### Films that contain gold and their calculated surface energy and mean nearest-neighbour distance

For this numerical experiment the surface energy and mean nearest-neighbour distance of 9 films that contain gold were calculated with LDA, using SIESTA 5.4.2, and the results are collected in the following table.

| crystal | crystal structure | film | surface energy (J/m²) | mean nearest-neighbour distance (Å) |
|---|---|---|---|---|
| AuGe2(311) | fluorite | 7.5 Å | 0.856 | 2.59 |
| AuSn(11-20) | NiAs type | 4.3 Å | 0.963 | 2.74 |
| MgAu(110) | CsCl type | 9.2 Å | 1.275 | 2.76 |
| CuAuSn(100) | I4/mmm | 8.2 Å | 1.332 | 2.61 |
| Y3Au2(100) | P4/mbm | 8.0 Å | 1.608 | 2.87 |
| Zr2AuIrSn2(11-20) | R3m | 4.5 Å | 1.908 | 2.62 |
| AuPd(110) | P4/mmm | 6.0 Å | 2.026 | 2.76 |
| MnAu2(001) | I4/mmm | 17.4 Å | 2.151 | 2.70 |
| AuPt(11-20) | WC type | 4.2 Å | 2.327 | 2.63 |

The surface energy spans a range from 0.856 J/m² for AuGe2(311) up to 2.327 J/m² for AuPt(11-20). Sorting the crystals by surface energy does not bring their mean nearest-neighbour distance into any recognizable order.